The table lists the minimum direct gaps of 12 crystals of two elements, which I calculated with HSE06+D3(BJ) in the unnamed code. The geometries used here had been relaxed with PBE in advance. Unlike the other columns, the mean atomic mass follows directly from the formula.

```
crystal    structure  mean atomic mass (u)  minimum direct gap (eV)
HfO2          P2_1/c                 70.16                    5.722
SnC              R3m                 65.36                    1.505
SnC      zinc blende                 65.36                    1.410
Nb2S5             C2                 49.44                    1.352
Ga2O3           R-3c                 37.49                    4.344
ScN        rock salt                 29.48                    2.020
Al2O3           R-3c                 20.39                    7.692
Al2O3           C2/m                 20.39                    6.563
Al2O3            R3m                 20.39                    5.746
Al2O3            R-3                 20.39                    7.509
Si3N4         P6_3/m                 20.04                    5.913
SiO2          rutile                 20.03                    7.099
```

- Broadly, the minimum direct gap falls as the mean atomic mass rises across the table, though not in every case.
- An exception to this tendency: HfO2 has a mean atomic mass of 70.16 u, above the 49.44 u of Nb2S5, but its minimum direct gap (5.722 eV) is larger than that of Nb2S5 (1.352 eV).
- Averaged over the 7 crystals that contain oxygen, the minimum direct gap is 6.382 eV, against 2.440 eV for the rest.